Point defects in crystals that contain potassium compared by gap between filled and empty levels and substitution energy

Collected below are 7 point defects in crystals that contain potassium and their gap between filled and empty levels and substitution energy, each value the result of a PBEsol calculation in Quantum ESPRESSO.

```
crystal,crystal structure,defect,gap between filled and empty levels (eV),substitution energy (eV)
KReO4,I4_1/a,"Cs-doped, cell of 24 atoms",4.18,0.100
KI,Immm,"S-doped, −2.25% biaxial strain in the (110) plane, cell of 32 atoms",0.26,2.817
KMgF3,cubic perovskite,"Hg-doped, cell of 35 atoms",0.25,4.779
K2V2MnO7,P-42_1m,"Ti-doped, cell of 24 atoms",0.07,-0.818
KInTe2,I4/mcm,"Cd-doped, cell of 32 atoms",0.00,0.863
KTaO3,cubic perovskite,"Ti-doped, cell of 40 atoms",0.00,2.117
K2NaCl3,P-3m1,"O-doped, cell of 24 atoms",0.00,3.151
```

In this table, substitution energy and gap between filled and empty levels show no clear relation to each other.